# Crystals that contain barium: maximum zone-centre phonon frequency without LO shift, density and minimum optical phonon frequency

Below are the maximum zone-centre phonon frequency without LO shift, density and minimum optical phonon frequency for 10 crystals that contain barium, calculated with r2SCAN as implemented in VASP 6.6.1.

```
crystal       structure  max. phonon at Γ, no LO shift (cm⁻¹)  density (g/cm³)  min. optical phonon at Γ (cm⁻¹)
K3Ba              Fm-3m                                  79.7             1.42                               57
Ba2Si      antifluorite                                 164.7             3.88                               79
BaBe2P2          I4/mmm                                 575.3             3.99                              106
BaGe2         CdI2 type                                 212.2             5.61                              101
BaSnSO6           F-43m                                 767.8             5.84                             −136
BaAlPb            P-6m2                                 277.5             6.08                              −62
Ba2ZrTiO6         Fm-3m                                 782.6             6.15                              120
Ba2HfTiO6         Fm-3m                                 790.6             7.31                              124
BaPbO2           P4/mmm                                 299.2             7.99                             −268
BaSn2PbO6          Amm2                                 705.6             8.06                              −27
```

There is a general tendency for the maximum zone-centre phonon frequency without LO shift to be higher where the density is higher, with some exceptions. The trend breaks for BaPbO2 relative to BaSnSO6, where a higher density (7.99 g/cm³ rather than 5.84 g/cm³) comes with a maximum zone-centre phonon frequency without LO shift that is lower, namely 299.2 cm⁻¹ rather than 767.8 cm⁻¹. The same happens with BaAlPb and BaBe2P2, where BaAlPb has a higher density of 6.08 g/cm³ against 3.99 g/cm³ for BaBe2P2 and still ends up with a lower maximum zone-centre phonon frequency without LO shift, 277.5 cm⁻¹ as opposed to 575.3 cm⁻¹. For BaAlPb and Ba2ZrTiO6 the density is practically the same (6.08 g/cm³ and 6.15 g/cm³), whereas the maximum zone-centre phonon frequency without LO shift comes out at 277.5 cm⁻¹ and 782.6 cm⁻¹ respectively. Looking at the density, the extremes are BaSn2PbO6 at 8.06 g/cm³ and K3Ba at 1.42 g/cm³. Taking only the 5 crystals that contain oxygen, the average density is 7.07 g/cm³, compared with 4.20 g/cm³ for those that do not. The phonon frequencies are given with a sign convention in which imaginary values appear as negative numbers. If you see one, the structure is not stable in the form shown.